The values in the table come from PBE calculations in FLEUR and give the band gaps of 13 crystals that contain oxygen. For the structures, we rely on a prior relaxation with LDA. The column for mean atomic mass comes from the formula alone and not from the calculations.

```
crystal        structure  mean atomic mass (u)  band gap (eV)
V2AlO4            spinel                 27.55           0.00
ZrTiO4              Cmmm                 33.85           2.23
FeO            rock salt                 35.92           0.00
ZnO             wurtzite                 40.69           0.87
LiLaTi4Pb2O12     I4/mmm                 47.19           2.02
LaAl2BiO6         P4/mmm                 49.78           3.15
TiIr3O8             P2/m                 62.71           0.00
CdO             P4_2/mnm                 64.20           0.00
TiNbPb2O6         P4/mmm                 65.12           0.00
HfO2            fluorite                 70.16           3.88
ZrSnPb2O6         P4/mmm                 72.03           2.50
IrWO4               Cmmm                 73.34           0.00
YBiTeO2             I4mm                 91.50           1.04
```

Comparing the band gap with the mean atomic mass, we see no consistent pattern in this table.